Notes on crystals of two elements: Poisson's ratio, maximum zone-centre phonon frequency without LO shift and mean nearest-neighbour distance

We look at 11 crystals of two elements in this table. The Poisson's ratio, maximum zone-centre phonon frequency without LO shift and mean nearest-neighbour distance were calculated with MACE-MPA-0, using MACE 0.3.16. Mean atomic mass comes straight from the chemical formula, not from the calculations.

```
crystal           Poisson's ratio  mean atomic mass (u)  max. phonon at Γ, no LO shift (cm⁻¹)  mean nearest-neighbour distance (Å)
Pd8Mo (I4/mmm)              0.330                 105.3                                187.12                               2.7259
Ta3W5 (Pmmm)                0.341                 182.8                                193.41                               2.7769
Zn5Pt3 (Pmm2)               0.372                 114.0                                199.16                               2.6289
CuRu (R-3m)                 0.336                  82.3                                208.44                               2.6434
WMo3 (C2/m)                 0.333                 117.9                                244.07                               2.7321
Fe2Ni3 (C2/m)               0.304                  57.6                                248.55                               2.4816
Co9Cu (Amm2)                0.302                  59.4                                255.21                               2.4778
AlRh (CsCl type)            0.282                  64.9                                261.86                               2.5989
OsSi (P2_13)                0.200                 109.2                                447.16                               2.4022
Nb2P3 (P-6m2)               0.287                  55.7                                478.18                               2.3475
SrC2 (I4/mmm)               0.363                  37.2                               1875.75                               1.7613
```

The maximum zone-centre phonon frequency without LO shift spans a range from 187.12 cm⁻¹ for Pd8Mo to 1875.75 cm⁻¹ for SrC2. In most cases a larger mean nearest-neighbour distance goes with a lower maximum zone-centre phonon frequency without LO shift. The tendency does not always hold. For WMo3 the mean nearest-neighbour distance is 2.7321 Å, for Zn5Pt3 it is 2.6289 Å. The maximum zone-centre phonon frequency without LO shift of WMo3 is 244.07 cm⁻¹, which is higher than the 199.16 cm⁻¹ of Zn5Pt3.